The following table gathers calculated densities of states near the Fermi level for 14 crystals that contain hafnium. The calculations were performed in FLEUR at the LDA level. Unlike the other columns, the mean atomic mass is fixed by the formula alone and was not calculated.

```
crystal     structure  mean atomic mass (u)  DOS within 0.2 eV of the Fermi level (states/eV per atom)
Hf4Si3Ge         Cmmm                 108.9                                                       0.43
HfWN2           P-6m2                  97.6                                                       0.18
Hf5CN4           R-3m                  96.0                                                       0.28
HfMoAsC          P3m1                  90.3                                                       0.46
ZrHfTaN3         P3m1                  82.1                                                       0.33
HfTaNbC3         P3m1                  81.4                                                       0.27
HfMoPC           P3m1                  79.4                                                       0.43
HfMoN2          P-6m2                  75.6                                                       0.61
HfMoCN           P3m1                  75.1                                                       0.34
ZrHfC2         P4/mmm                  73.4                                                       0.14
HfVN2           P-6m2                  64.4                                                       0.42
Zr3HfC2N2          Cm                  63.0                                                       0.25
ZrHfNi2Si4         Pm                  62.4                                                       0.27
ZrHfTi2Si4         Pm                  59.7                                                       0.28
```

As far as these crystals are concerned, the density of states near the Fermi level and the mean atomic mass seem to vary independently.